The table below lists the band gap, density and volume per atom of 6 crystals of space group I-42m, calculated with PBEsol in VASP.

| crystal | band gap (eV) | density (g/cm³) | volume per atom (Å³) |
|---|---|---|---|
| GaIn3Bi4 | 0.0 | 9.1 | 28.39 |
| MnAg2GeSe4 | 0.0 | 6.6 | 20.64 |
| LaSn2O6 | 0.0 | 6.1 | 14.34 |
| GaInCu2S4 | 0.3 | 4.7 | 19.47 |
| Cs6ZnCdCl10 | 3.8 | 3.6 | 34.04 |
| K3VO4 | 3.7 | 2.4 | 19.91 |

The band gap and the density tend to move in opposite directions: where the band gap is larger, the density is mostly lower. One counterexample is Cs6ZnCdCl10, whose band gap of 3.8 eV is larger than that of K3VO4 (3.7 eV). Its density of 3.6 g/cm³ is nevertheless higher than the 2.4 g/cm³ found for K3VO4. Band gaps calculated with PBEsol are usually smaller than measured ones.